### Calculated elastic constant C12, density and elastic constant C11 of crystals of three elements

This table gives elastic constant C12, density and elastic constant C11 for 11 crystals of three elements. The values are not measured. They were calculated with PET-OMat-S, using UPET.

\begin{tabular}{lrrrr}
\hline
crystal & structure & C12 (GPa) & density (g/cm³) & C11 (GPa) \\
\hline
Na6SeC & P-6m2 & 46.5 & 2.04 & 2 \\
MnZnF4 & I4\_1/a & 79.3 & 4.46 & 131 \\
Al2NiAg & R3m & 85.8 & 6.10 & 147 \\
VCrN2 & P4/mmm & 237.6 & 6.21 & 409 \\
ScInCu2 & Heusler & 80.0 & 7.24 & 128 \\
CuPdO2 & R-3m & 111.9 & 7.33 & 168 \\
NiIr2Si6 & I4/mmm & 117.8 & 7.60 & 216 \\
ScIn3Pt2 & R3m & 72.5 & 9.59 & 126 \\
CdAg2Pb & F-43m & 62.5 & 9.94 & 42 \\
Ga2PtRu & P4/mmm & 161.0 & 12.50 & 256 \\
W3P2C & R32 & 175.7 & 13.01 & 407 \\
\hline
\end{tabular}

When the crystals are compared by elastic constant C11, those with a higher elastic constant C11 mostly also have a higher elastic constant C12. Compare MnZnF4 and ScInCu2. MnZnF4 has the higher elastic constant C11, 131 GPa against 128 GPa. Its elastic constant C12, however, is lower: 79.3 GPa against 80.0 GPa. The highest elastic constant C11 in the table belongs to VCrN2 (409 GPa), and the lowest to Na6SeC (2 GPa).